Listed in the table are the elastic constant C11, Young's modulus and formation energy of 17 crystals of three elements, computed with r2SCAN using the unnamed code.

```
crystal            C11 (GPa)  Young's modulus (GPa)  formation energy (eV/atom)
GaAgTe2 (I-42d)           63                  47.48                      -0.341
Zn2TeSe (P-4m2)          100                  70.41                      -0.684
Sn3PbSe4 (Pm-3m)         133                  76.54                      -0.465
VAgO3 (Fd-3m)            207                 136.04                      -1.692
TiTaGe2 (R-3m)           215                 157.27                      -0.265
Th2GaH4 (I4/mcm)         194                 166.84                      -0.591
Ti3Co4Pt (R-3m)          346                 191.62                      -0.365
HfCdO3 (R3c)             326                 210.47                      -2.764
Zr2AlC (P6_3/mmc)        274                 236.41                      -0.779
Ta2PtW (P4/mmm)          372                 236.73                      -0.304
SrTiO3 (I4/mcm)          334                 258.41                      -3.459
Al3InO6 (R-3)            433                 287.93                      -2.805
Al3GaO6 (R3)             476                 366.92                      -2.995
Ta3MoC2 (P3m1)           495                 370.92                      -0.586
Si3SnC4 (P-43m)          350                 378.77                       0.009
PtRhRu2 (P4mm)           596                 431.80                      -0.005
WMoC (I4_1md)            677                 469.66                      -0.053
```

The Young's modulus is highest for WMoC (469.66 GPa) and lowest for GaAgTe2 (47.48 GPa). As a rule, though not without exceptions, the crystals whose Young's modulus is higher also have a higher elastic constant C11. Not every pair follows this pattern. Compare Zr2AlC and Ti3Co4Pt: Zr2AlC has the higher Young's modulus, 236.41 GPa to 191.62 GPa, and still its elastic constant C11, 274 GPa, is lower than the 346 GPa of Ti3Co4Pt. The 4 crystals that contain carbon have a mean Young's modulus of 363.94 GPa, while the rest average 202.96 GPa.